**Calculated maximum atomic spin moment and density of states near the Fermi level of crystals that contain silicon**

Here 7 crystals that contain silicon are set side by side by their maximum atomic spin moment and density of states near the Fermi level. Every value was computed with PBE using FLEUR. The crystal structures used here had previously been brought to equilibrium with PBEsol.

| crystal | max. spin moment of an atom (μB) | DOS within 0.2 eV of the Fermi level (states/eV per atom) |
|---|---|---|
| CeRu2Si2 (I4/mmm) | 0.38 | 1.089 |
| MnFe2Si (Heusler) | 2.36 | 0.999 |
| Fe2NiSi (F-43m) | 2.51 | 0.946 |
| V3PtSi4 (Pm) | 0.48 | 0.841 |
| MnRu2Si (Heusler) | 2.83 | 0.575 |
| GdNi2Si3 (P6/mmm) | 6.91 | 0.463 |
| Mn2GaCo4Si (R-3m) | 2.71 | 0.373 |

Of all the crystals listed, CeRu2Si2 has the highest density of states near the Fermi level, namely 1.089 states/eV per atom, and Mn2GaCo4Si the lowest, namely 0.373 states/eV per atom. The maximum atomic spin moment and the density of states near the Fermi level tend to pull in opposite directions: where the maximum atomic spin moment is larger, the density of states near the Fermi level is usually lower. The comparison between MnFe2Si and V3PtSi4 breaks the pattern. The maximum atomic spin moment is 2.36 μB for MnFe2Si and 0.48 μB for V3PtSi4, but the density of states near the Fermi level of MnFe2Si, 0.999 states/eV per atom, is higher than the 0.841 states/eV per atom found for V3PtSi4.